Listed below are 17 sheets that contain platinum together with their ionisation energy, electron affinity and minimum direct gap, as calculated with PBE+D3(BJ) using VASP.

\begin{tabular}{lrrrr}
\hline
crystal & form & ionisation energy (eV) & electron affinity (eV) & minimum direct gap (eV) \\
\hline
PtO2 & turned 180°, O over a deeper O & 6.99 & 5.47 & 2.030 \\
Zr2PtSnS8 & 2 layers & 6.39 & 5.24 & 1.148 \\
PdPtS4 & single layer & 6.30 & 5.13 & 1.264 \\
PdPtCl4 & 2 layers & 6.28 & 5.22 & 1.082 \\
HfPtS4 & 2 layers & 6.10 & 5.10 & 1.204 \\
HfPt2S6 & single layer & 6.02 & 4.75 & 1.409 \\
PtSn2Se2S4 & 2 layers & 5.96 & 5.01 & 1.200 \\
PtSn2Se4S2 & single layer & 5.67 & 4.67 & 1.206 \\
Pt2SnSe6 & single layer & 5.41 & 4.40 & 1.312 \\
TiPtSnSe6 & 3 layers & 5.37 & 4.89 & 0.509 \\
PtS2 & 5 layers & 5.22 & 4.90 & 0.914 \\
HfPt2Se6 & 2 layers & 5.21 & 4.64 & 0.819 \\
HfPtSe4 & single layer & 5.15 & 4.54 & 0.741 \\
PtSe2 & parallel, Se over Pt & 5.14 & 4.48 & 1.102 \\
Pt4SnSe10 & 2 layers & 4.96 & 4.63 & 0.535 \\
Pt5Se8S2 & 2 layers & 4.90 & 4.60 & 0.367 \\
PtTe2 & parallel, Te over Te & 4.45 & 4.17 & 0.532 \\
\hline
\end{tabular}

With 2.030 eV, the minimum direct gap of PtO2 is the largest in the table. That of Pt5Se8S2, 0.367 eV, is the smallest. A crystal with a higher ionisation energy usually also has a larger minimum direct gap, with some exceptions.

Zr2PtSnS8 and Pt2SnSe6 run against this tendency. Zr2PtSnS8 has the higher ionisation energy of the two (6.39 eV and 5.41 eV), while its minimum direct gap is smaller (1.148 eV and 1.312 eV). Although the ionisation energy of Pt2SnSe6 (5.41 eV) is close to that of TiPtSnSe6 (5.37 eV), their minimum direct gap differs clearly: 1.312 eV against 0.509 eV.